We now look at 14 crystals that contain tin. Their elastic constant C44 and transverse speed of sound, as given below, come from LDA calculations carried out in SIESTA. Unlike the other columns, the mean atomic mass needs no calculation of the crystal. The formula fixes it.

\begin{tabular}{lrrr}
\hline
crystal & C44 (GPa) & mean atomic mass (u) & transverse speed of sound (km/s) \\
\hline
Au3Sn (Cu3Au type) & 15.92 & 177.41 & 0.98 \\
Sn2SbBr (P-6m2) & 26.25 & 109.77 & 1.70 \\
SnS (WC type) & 25.44 & 75.38 & 1.82 \\
TiNiSn (half-Heusler) & 76.37 & 75.09 & 3.26 \\
SiSn (P6\_3mc) & 33.62 & 73.40 & 2.96 \\
SiSn (zinc blende) & 49.96 & 73.40 & 2.95 \\
SnS2 (Fd-3m) & 35.82 & 60.94 & 2.54 \\
Ba2ZrSnO6 (P4/mmm) & 93.96 & 58.06 & 3.93 \\
SnO2 (rutile) & 83.53 & 50.24 & 3.26 \\
Si6GeSn (R3m) & 48.78 & 44.98 & 3.94 \\
Si7Sn (I-42m) & 66.59 & 39.41 & 4.24 \\
SiGeSn2O8 (I-4m2) & 76.47 & 38.84 & 3.66 \\
SnSiO4 (F-43m) & 28.87 & 35.13 & 2.61 \\
Mg4SiSnO8 (F-43m) & 95.09 & 26.57 & 4.38 \\
\hline
\end{tabular}

Crystals with a higher transverse speed of sound mostly have a higher elastic constant C44 as well, although this is a tendency rather than a strict rule. An exception appears with Si6GeSn and SnO2. The elastic constant C44 of Si6GeSn is lower (48.78 GPa, against 83.53 GPa for SnO2), even though Si6GeSn has the higher transverse speed of sound (3.94 km/s, against 3.26 km/s).